The following table gives calculated surface energy and band gap for 11 films that contain tellurium. The calculations used PBEsol and were carried out in FLEUR MaX-R8.1.

\begin{tabular}{lrrrr}
\hline
crystal & crystal structure & film & surface energy (J/m²) & band gap (eV) \\
\hline
ZnTe(110) & zinc blende & 10.7 Å & 0.34 & 1.71 \\
Bi2TeO2(101) & I4/mmm & 7.6 Å & 0.49 & 0.96 \\
LiSbTe2(10-10) & P-3m1 & 14.8 Å & 0.33 & 0.80 \\
Pb5TeSe4(100) & C2/m & 12.6 Å & 0.45 & 0.65 \\
HgTe(110) & zinc blende & 13.8 Å & 0.18 & 0.27 \\
PbTe(110) & rock salt & 11.5 Å & 0.43 & 0.24 \\
PdPtTe4(001) & P2\_1/c & 9.8 Å & 0.45 & 0.00 \\
TlBiTe2(11-20) & R-3m & 11.2 Å & 0.42 & 0.00 \\
EuTe(001) & rock salt & 15.9 Å & 0.40 & 0.00 \\
ZnNiTe2(10-10) & P-3m1 & 11.0 Å & 0.39 & 0.00 \\
NiTe(11-20) & NiAs type & 7.9 Å & 0.64 & 0.00 \\
\hline
\end{tabular}

Of the crystals listed, NiTe(11-20) has the highest surface energy (0.64 J/m²) and HgTe(110) has the lowest surface energy (0.18 J/m²). The surface energy and the band gap of these crystals do not follow each other in any clear way.